# Elastic constant C13, elastic constant C33, mean nearest-neighbour distance and Poisson's ratio for a set of crystals that contain barium

Calculated elastic constant C13, elastic constant C33, mean nearest-neighbour distance and Poisson's ratio are given for 8 crystals that contain barium. The calculations used PET-OMat-S and were run in UPET 0.3.1.

```
crystal             C13 (GPa)  C33 (GPa)  mean nearest-neighbour distance (Å)  Poisson's ratio
K3BaSe2I (P4/mmm)           5         46                                3.379             0.32
BaMoS3 (P6_3/mmc)          26        126                                2.642             0.35
BaHfCCl (R3m)              27        108                                2.552             0.25
Ba2CaSi6 (P-3m1)           32         65                                2.696             0.24
BaGa3Cu (I4mm)             38         75                                2.741             0.27
Ba3Sr3V2N6 (P-6)           40         95                                2.204             0.26
BaCu2S2 (I4/mmm)           44        117                                2.579             0.30
BaZrGa2O6 (P4/mmm)         98        275                                2.082             0.27
```

The mean nearest-neighbour distance ranges from 2.082 Å for BaZrGa2O6 to 3.379 Å for K3BaSe2I. Crystals with a larger mean nearest-neighbour distance tend to have a lower elastic constant C33, though not in every case. A counterexample is BaMoS3 against Ba3Sr3V2N6: its mean nearest-neighbour distance is larger (2.642 Å against 2.204 Å), but its elastic constant C33 of 126 GPa is higher than the 95 GPa of Ba3Sr3V2N6.